### Table of band gaps for crystals that contain potassium

Values of band gaps for 15 crystals that contain potassium follow. They were calculated with rSCAN in VASP 6.6.1. All calculations used structures relaxed earlier with r2SCAN. The mean atomic mass requires no calculation, only the formula.

| crystal | structure | band gap (eV) | mean atomic mass (u) |
|---|---|---|---|
| KBi2 | cubic Laves | 0.0 | 152.35 |
| K3BiCl6 | Fm-3m | 4.5 | 53.90 |
| KMgBiH6 | P3m1 | 2.8 | 30.94 |
| K3NaAg8S6 | Cm | 0.3 | 66.42 |
| KMgScH6 | P-6m2 | 1.4 | 12.71 |
| KBe2BO3F2 | R-3c | 6.9 | 17.10 |
| K5CuS3 | P-62m | 0.8 | 39.47 |
| KAu2BN2 | I4/mmm | 0.0 | 78.64 |
| KPb3 | R-3m | 0.0 | 165.17 |
| K2SnCl6 | P4/mnc | 3.2 | 45.51 |
| K2Ag4S3 | C2/m | 0.4 | 67.32 |
| KNaAg4S3 | Cm | 0.2 | 65.53 |
| KPt2S3 | R-3m | 1.4 | 87.57 |
| KAlF4 | I-4m2 | 7.5 | 23.68 |
| KAg2BN2 | I4/mmm | 0.0 | 48.94 |

The 4 crystals that contain silver have a mean band gap of 0.2 eV, the others one of 2.6 eV. In most cases a crystal with a larger band gap has a lower mean atomic mass. KPt2S3 is an exception: its band gap is larger than that of KAg2BN2 (1.4 eV against 0.0 eV), yet its mean atomic mass is higher (87.57 u against 48.94 u). Another exception: K3BiCl6 exceeds KMgScH6 in band gap (4.5 eV against 1.4 eV), while its mean atomic mass of 53.90 u is higher than the 12.71 u of KMgScH6.

These calculations do not show whether all of these crystals can be made. Some exist only on paper.